### Computed lattice parameter c, mean nearest-neighbour distance and band gap of crystals of space group Cmmm that contain oxygen

This table gives computed lattice parameter c, mean nearest-neighbour distance and band gap for 12 crystals of space group Cmmm that contain oxygen. The calculations used optB88-vdW as implemented in SIESTA 5.4.2.

```json
[
  {"crystal": "LuTaO4", "c (Å)": 3.218, "mean nearest-neighbour distance (Å)": 2.029, "band gap (eV)": 2.538},
  {"crystal": "Mg3ZnO4", "c (Å)": 3.024, "mean nearest-neighbour distance (Å)": 2.124, "band gap (eV)": 3.324},
  {"crystal": "LiNb2O5", "c (Å)": 3.927, "mean nearest-neighbour distance (Å)": 2.082, "band gap (eV)": 0.000},
  {"crystal": "Zn2SiO4", "c (Å)": 2.964, "mean nearest-neighbour distance (Å)": 1.839, "band gap (eV)": 1.839},
  {"crystal": "Ta2O5", "c (Å)": 3.881, "mean nearest-neighbour distance (Å)": 1.945, "band gap (eV)": 2.042},
  {"crystal": "ScTaO4", "c (Å)": 3.141, "mean nearest-neighbour distance (Å)": 2.009, "band gap (eV)": 2.421},
  {"crystal": "TiSiO4", "c (Å)": 2.823, "mean nearest-neighbour distance (Å)": 1.844, "band gap (eV)": 1.062},
  {"crystal": "ZrTiO4", "c (Å)": 3.141, "mean nearest-neighbour distance (Å)": 2.002, "band gap (eV)": 2.015},
  {"crystal": "Zn2SnO4", "c (Å)": 3.300, "mean nearest-neighbour distance (Å)": 1.987, "band gap (eV)": 0.269},
  {"crystal": "Zn2PbO4", "c (Å)": 3.421, "mean nearest-neighbour distance (Å)": 2.007, "band gap (eV)": 0.000},
  {"crystal": "HfSiO4", "c (Å)": 2.989, "mean nearest-neighbour distance (Å)": 1.867, "band gap (eV)": 1.790},
  {"crystal": "TaAlO4", "c (Å)": 3.014, "mean nearest-neighbour distance (Å)": 1.960, "band gap (eV)": 1.816}
]
```

In this set, the band gap does not follow the mean nearest-neighbour distance in any clear way. ZrTiO4 and Zn2PbO4 have nearly the same mean nearest-neighbour distance, at 2.002 Å and 2.007 Å. Their band gaps differ clearly, at 2.015 eV and 0.000 eV. The 4 crystals that contain tantalum have a mean band gap of 2.204 eV. The remaining crystals average 1.287 eV.